**Crystals of space group R3m: elastic constant C13, minimum optical phonon frequency and Debye temperature**

Using UPET 0.3.1 with PET-OMAD-S, we computed the elastic constant C13, minimum optical phonon frequency and Debye temperature of 13 crystals of space group R3m. The table gives the values.

```json
[
  {"crystal": "Ti3Ta2Nb2N7", "C13 (GPa)": 243.0, "min. optical phonon at Γ (cm⁻¹)": 73, "elastic Debye temperature (K)": 579.71},
  {"crystal": "HfTi3CN3", "C13 (GPa)": 165.8, "min. optical phonon at Γ (cm⁻¹)": 120, "elastic Debye temperature (K)": 704.92},
  {"crystal": "AgPtRh3", "C13 (GPa)": 139.2, "min. optical phonon at Γ (cm⁻¹)": 65, "elastic Debye temperature (K)": 358.98},
  {"crystal": "AgPtRu3", "C13 (GPa)": 126.2, "min. optical phonon at Γ (cm⁻¹)": 62, "elastic Debye temperature (K)": 373.19},
  {"crystal": "ZrHfRu2Sb2", "C13 (GPa)": 120.9, "min. optical phonon at Γ (cm⁻¹)": 62, "elastic Debye temperature (K)": 201.89},
  {"crystal": "Nb2Ge3C5", "C13 (GPa)": 111.0, "min. optical phonon at Γ (cm⁻¹)": 65, "elastic Debye temperature (K)": 515.38},
  {"crystal": "In3Au2Sn", "C13 (GPa)": 59.7, "min. optical phonon at Γ (cm⁻¹)": 27, "elastic Debye temperature (K)": 129.46},
  {"crystal": "B2SbAs", "C13 (GPa)": 47.8, "min. optical phonon at Γ (cm⁻¹)": 103, "elastic Debye temperature (K)": 496.89},
  {"crystal": "ZnHgS2", "C13 (GPa)": 46.5, "min. optical phonon at Γ (cm⁻¹)": 40, "elastic Debye temperature (K)": 227.82},
  {"crystal": "Ga8Bi2SbP5", "C13 (GPa)": 36.4, "min. optical phonon at Γ (cm⁻¹)": 22, "elastic Debye temperature (K)": 260.66},
  {"crystal": "Mg2Zn3Te3Se2", "C13 (GPa)": 29.8, "min. optical phonon at Γ (cm⁻¹)": 29, "elastic Debye temperature (K)": 215.14},
  {"crystal": "Cd5Te4Se", "C13 (GPa)": 28.4, "min. optical phonon at Γ (cm⁻¹)": 21, "elastic Debye temperature (K)": 160.98},
  {"crystal": "AgInTe2", "C13 (GPa)": 26.3, "min. optical phonon at Γ (cm⁻¹)": 25, "elastic Debye temperature (K)": 139.18}
]
```

The elastic constant C13 was highest for Ti3Ta2Nb2N7 (243.0 GPa) and lowest for AgInTe2 (26.3 GPa). On the whole, the elastic constant C13 tended to be higher where the minimum optical phonon frequency was higher. Comparing B2SbAs with AgPtRu3 gave an exception. B2SbAs had a higher minimum optical phonon frequency, 103 cm⁻¹ against 62 cm⁻¹, and still an elastic constant C13 that was lower, 47.8 GPa against 126.2 GPa. For the 3 crystals that contain tellurium, the mean elastic constant C13 came to 28.2 GPa, compared with 109.7 GPa for the others.